Point defects in crystals that contain barium: change in volume per atom and distance to the site's neighbours

For 16 point defects in crystals that contain barium, the change in volume per atom and distance to the site's neighbours were calculated with PBEsol using VASP, and the results are collected in the table below.

```
crystal     crystal structure                      defect  change in volume (%)  mean distance to neighbours (Å)
Ba2YCu3O8              P4/mmm                     12.5% S                   6.5                             2.34
Ba2ScNbO6               Fm-3m                    8.33% Cl                   5.7                             2.39
BaHfGe2Cl                  Cc                      25% Sn                   3.8                             2.84
BaLiF3       cubic perovskite  Mg-doped, cell of 40 atoms                   2.1                             1.95
BaAl2Si2O8                P-3  Ge-doped, cell of 39 atoms                   1.1                             1.75
BaPd2P2                  Fmmm  As-doped, cell of 30 atoms                   0.6                             2.52
Ba3Al2Si2                Immm                      25% Ge                   0.4                             2.56
BaSrLi2H6              P4/mmm                     8.33% O                   0.2                             1.82
BaSrNb2O6              P4/mmm                     8.33% N                   0.1                             1.98
BaSr3Cu2O6                 C2                    16.7% Li                  -0.1                             2.07
BaBiO3                   C2/m                    12.5% Pb                  -0.5                             2.22
BaZn2As2               I4/mmm   P-doped, cell of 25 atoms                  -0.8                             2.47
BaMg2Tl               Heusler  Zn-doped, cell of 32 atoms                  -1.0                             3.18
BaSrTi2O6                  Pm                       25% V                  -2.0                             1.93
BaTeSe                     Cc                      25% Cl                  -3.8                             2.78
BaH2                     Pnma  Sc-doped, cell of 24 atoms                  -8.2                             2.34
```

Knowing the distance to the site's neighbours of a crystal in this table tells us little about its change in volume per atom. Ba2YCu3O8 with 12.5% S has the largest change in volume per atom in the table, at 6.5 %, whereas the smallest change in volume per atom belongs to Sc-doped BaH2, at -8.2 %.